The table below covers 6 crystals that contain lithium. Its columns give the density, volume per atom and effective electron mass. None of these values was measured. They come from PBE+U calculations in SIESTA 5.4.2. No calculation is behind the mean atomic mass. You can read it off the formula.

| crystal | mean atomic mass (u) | density (g/cm³) | volume per atom (Å³) | electron mass (mₑ) |
|---|---|---|---|---|
| Li2PtP2O7 (Imma) | 31.91 | 4.094 | 12.944 | 2.98 |
| LiCoSeO (R3m) | 40.21 | 5.184 | 12.880 | 2.74 |
| Li2NiP2O7 (Imma) | 20.54 | 2.782 | 12.262 | 4.83 |
| Li2NbBiO6 (R-3) | 41.18 | 5.732 | 11.928 | 0.97 |
| LiCrF4 (I4_1/amd) | 22.49 | 3.252 | 11.483 | 2.37 |
| Li8SnO6 (R-3) | 18.01 | 3.222 | 9.284 | 0.58 |

The effective electron mass spans a range from 0.58 mₑ for Li8SnO6 to 4.83 mₑ for Li2NiP2O7. Crystals with a larger volume per atom tend to have a larger effective electron mass as well. Take Li2PtP2O7 and Li2NiP2O7. The volume per atom of Li2PtP2O7 is larger, 12.944 Å³ against 12.262 Å³. But its effective electron mass is smaller, 2.98 mₑ against 4.83 mₑ.